Density of states near the Fermi level and formation energy of crystals of three elements: calculated values

For 11 crystals of three elements, the density of states near the Fermi level and formation energy given here were obtained from calculations with r2SCAN, performed in VASP 6.6.1.

| crystal | DOS within 0.2 eV of the Fermi level (states/eV per atom) | formation energy (eV/atom) |
|---|---|---|
| Cu2SnBi (P-6m2) | 0.377 | 0.086 |
| Ti2MoGe2 (P4/mbm) | 0.359 | -0.600 |
| Cu2AgBi (F-43m) | 0.331 | 0.378 |
| Pd3IrSi4 (P4mm) | 0.183 | -0.497 |
| Nb2AsP (Imm2) | 0.160 | -0.944 |
| CsCd4As3 (R-3m) | 0.035 | -0.350 |
| NbAl6Mo (P4/mmm) | 0.417 | -0.398 |
| Zr3HfC4 (C2/m) | 0.127 | -1.097 |
| Hf4TiB5 (Immm) | 0.536 | -0.435 |
| CdGeSe2 (P4/mmm) | 0.070 | -0.390 |
| AlAg2Pd (F-43m) | 0.304 | -0.266 |

The values of the density of states near the Fermi level span the interval between 0.035 states/eV per atom, found for CsCd4As3, and 0.536 states/eV per atom, found for Hf4TiB5. The formation energy does not follow the density of states near the Fermi level in any recognizable way across the crystals listed.